# Computed formation energy, minimum direct gap and volume per atom of crystals that contain zinc

The following table summarizes calculated formation energy, minimum direct gap and volume per atom for 13 crystals that contain zinc. The calculations employed PBE as implemented in CP2K 2026.2.

```
crystal      structure  formation energy (eV/atom)  minimum direct gap (eV)  volume per atom (Å³)
Zn3Se2S          I-4m2                       -0.76                     1.28                22.591
ZnSn2SeS2         P3m1                       -0.42                     1.56                31.599
ZnSiO3            Pnma                       -1.97                     3.37                 8.607
SrZnSn2O6       P4/mmm                       -1.36                     0.95                13.710
Sr3ZnPtO6         R-3c                       -2.01                     2.54                14.221
ZrZnCu2Se4       I-42m                       -0.66                     0.72                23.996
ZnSO4            F-43m                       -1.24                     3.95                20.498
ZnCdSe2          P-4m2                       -0.67                     0.67                26.827
Zn3Cd2Se2S3        R3m                       -0.68                     0.70                23.879
ZnWO4            F-43m                       -2.01                     5.11                26.396
ZnGeO3             R-3                       -1.48                     2.11                10.429
MgZn2S3          I-4m2                       -1.02                     2.25                21.317
Mg3ZnSe4          Cmmm                       -1.00                     0.68                20.996
```

For the 6 entries that contain oxygen, the mean formation energy amounts to -1.68 eV/atom, as against -0.74 eV/atom for the rest. In general, the minimum direct gap is smaller where the formation energy is higher, although the relation is not strict. A counterexample is given by ZnSn2SeS2 and Mg3ZnSe4. With a formation energy of -0.42 eV/atom, ZnSn2SeS2 exceeds Mg3ZnSe4 (-1.00 eV/atom) in this respect, but its minimum direct gap, 1.56 eV, is larger than the 0.68 eV found for Mg3ZnSe4. A slight overestimation of volume is typical of PBE, which leads to densities marginally below measured values. Whether all of these crystals can actually be made is not determined by calculations of this type, and some exist only in theory.